**A table of mean nearest-neighbour distance and effective electron mass for sheets that contain antimony**

Below you will find 13 sheets that contain antimony, together with their mean nearest-neighbour distance and effective electron mass. These numbers were calculated using VASP and PBEsol.

```
crystal        mean nearest-neighbour distance (Å)  electron mass (mₑ)
Bi3SbTe6                                      3.04                0.09
BiSb3Te6                                      3.01                0.09
GeBiSbTe4                                     2.97                0.09
BiSb3Te5Se                                    2.94                0.09
Bi3SbTe3Se3                                   2.90                0.10
Sb4Te4SeS                                     2.88                0.11
BiSb5Se9                                      2.82                0.11
Bi2SbAsTe3Se3                                 2.81                0.10
SbAs3Te3Se3                                   2.68                0.10
InBi2SbS6                                     2.67                0.20
Sb2Se2S                                       2.58                0.15
HgSbS3                                        2.38                0.35
SbPO4                                         1.62                1.86
```

The mean nearest-neighbour distance and the effective electron mass tend to move in opposite directions in this table, although not without exception. Compared with SbAs3Te3Se3, Sb4Te4SeS has the larger mean nearest-neighbour distance (2.88 Å against 2.68 Å), yet its effective electron mass of 0.11 mₑ is larger than the 0.10 mₑ of SbAs3Te3Se3. The mean nearest-neighbour distance ranges from 1.62 Å for SbPO4 up to 3.04 Å for Bi3SbTe6.